### Crystals of space group Pmc2_1: density and density of states near the Fermi level

Below are 11 crystals of space group Pmc2_1 with their density and density of states near the Fermi level, all computed at the PBEsol level using the unnamed plane-wave code.

```json
[
  {"crystal": "PtIrSi2", "density (g/cm³)": 12.715, "DOS within 0.2 eV of the Fermi level (states/eV per atom)": 0.14},
  {"crystal": "Zr2SiC", "density (g/cm³)": 6.450, "DOS within 0.2 eV of the Fermi level (states/eV per atom)": 0.25},
  {"crystal": "ZrTiSi2", "density (g/cm³)": 5.065, "DOS within 0.2 eV of the Fermi level (states/eV per atom)": 0.29},
  {"crystal": "CoCuSi2", "density (g/cm³)": 6.100, "DOS within 0.2 eV of the Fermi level (states/eV per atom)": 0.30},
  {"crystal": "CoNiSi2", "density (g/cm³)": 6.225, "DOS within 0.2 eV of the Fermi level (states/eV per atom)": 0.33},
  {"crystal": "HfPdSi2", "density (g/cm³)": 8.939, "DOS within 0.2 eV of the Fermi level (states/eV per atom)": 0.36},
  {"crystal": "Nb2SiC", "density (g/cm³)": 6.831, "DOS within 0.2 eV of the Fermi level (states/eV per atom)": 0.37},
  {"crystal": "ZrPdSi2", "density (g/cm³)": 6.609, "DOS within 0.2 eV of the Fermi level (states/eV per atom)": 0.37},
  {"crystal": "TiPdSi2", "density (g/cm³)": 6.043, "DOS within 0.2 eV of the Fermi level (states/eV per atom)": 0.43},
  {"crystal": "TiAl2Ni", "density (g/cm³)": 4.745, "DOS within 0.2 eV of the Fermi level (states/eV per atom)": 0.77},
  {"crystal": "VCrAs2", "density (g/cm³)": 7.422, "DOS within 0.2 eV of the Fermi level (states/eV per atom)": 0.79}
]
```

Here the density of states near the Fermi level does not follow the density in any obvious way. In the series TiPdSi2 6.043 g/cm³, ZrPdSi2 6.609 g/cm³, HfPdSi2 8.939 g/cm³, each step down the group brings a rise in density.